### Films that contain mercury, with ionisation energy and mean nearest-neighbour distance

Here are 15 films that contain mercury. The ionisation energy and mean nearest-neighbour distance in each row come from PBEsol calculations run in GPAW.

\begin{tabular}{lrrrr}
\hline
crystal & crystal structure & film & ionisation energy (eV) & mean nearest-neighbour distance (Å) \\
\hline
MnHgTeSe(11-20) & P3m1 & 4.4 Å & 4.90 & 2.52 \\
Hg3Te2Se(11-20) & P3m1 & 6.8 Å & 5.03 & 2.70 \\
Zn5HgTe6(010) & Cm & 19.5 Å & 5.04 & 2.62 \\
Hg2TeSe(11-20) & R3m & 4.5 Å & 5.17 & 2.63 \\
HgTe(11-20) & wurtzite & 4.6 Å & 5.19 & 2.72 \\
CdHg2Te2Se(010) & – & 14 Å, Se at the surface & 5.21 & 2.71 \\
HgGeSe2(100) & Pmn2\_1 & 9.8 Å & 5.25 & 2.44 \\
ZnHgSe2(10-10) & P6\_3mc & 7.2 Å & 5.35 & 2.45 \\
HgS(110) & zinc blende & 16.6 Å & 5.54 & 2.51 \\
Cd2HgTeS2(11-20) & P3m1 & 4.3 Å & 5.58 & 2.50 \\
CdHgSeS(11-20) & R3m & 4.2 Å & 5.62 & 2.49 \\
Cd2HgSeS2(11-20) & P3m1 & 6.3 Å & 5.67 & 2.50 \\
Zn3HgS4(010) & Cm & 9.6 Å & 5.93 & 2.31 \\
MgZnHgS3(11-20) & P3m1 & 6.0 Å & 5.94 & 2.35 \\
ZnHgSeS(11-20) & P3m1 & 4.0 Å & 5.94 & 2.34 \\
\hline
\end{tabular}

If we group by whether the crystals contain sulfur, the 7 that do average 5.75 eV in ionisation energy, and the others 5.14 eV. Crystals with a higher ionisation energy mostly have a smaller mean nearest-neighbour distance. HgTe(11-20) and MnHgTeSe(11-20) go against this. HgTe(11-20) has the higher ionisation energy, 5.19 eV to 4.90 eV, while its mean nearest-neighbour distance of 2.72 Å is larger than the 2.52 Å of MnHgTeSe(11-20).